This table contains calculated values of Poisson's ratio, estimated Vickers hardness and Debye temperature for 11 crystals that contain antimony. The calculations used PBEsol and were carried out in the unnamed code.

| crystal | Poisson's ratio | estimated Vickers hardness (GPa) | elastic Debye temperature (K) |
|---|---|---|---|
| B4SbAsP2 (Cm) | 0.1566 | 19.0 | 715 |
| Ga4SbAsP2 (I-4) | 0.2429 | 6.6 | 349 |
| AlGaSbP (Pmm2) | 0.2627 | 5.6 | 338 |
| Ga4BSb2As3 (R3m) | 0.2521 | 6.2 | 317 |
| Al4Ga2Sb3As3 (Pm) | 0.2630 | 5.1 | 308 |
| Al3In3SbAs3P2 (P31m) | 0.2900 | 4.7 | 297 |
| AlGa3Sb3As (Cm) | 0.2588 | 4.8 | 273 |
| Al2GaIn2Sb5 (R3m) | 0.2808 | 3.7 | 231 |
| AlGa3In2Sb6 (P3m1) | 0.2754 | 3.8 | 227 |
| Ga3In2Sb5 (R3m) | 0.2766 | 3.7 | 222 |
| GaIn3Sb2As2 (P-4m2) | 0.3038 | 3.4 | 216 |

Estimated Vickers hardness and Poisson's ratio tend to move in opposite directions in this table. Compare Al3In3SbAs3P2 (estimated Vickers hardness 4.7 GPa, Poisson's ratio 0.2900) with Ga3In2Sb5 (estimated Vickers hardness 3.7 GPa, Poisson's ratio 0.2766). Here the crystal with the higher estimated Vickers hardness has the higher Poisson's ratio.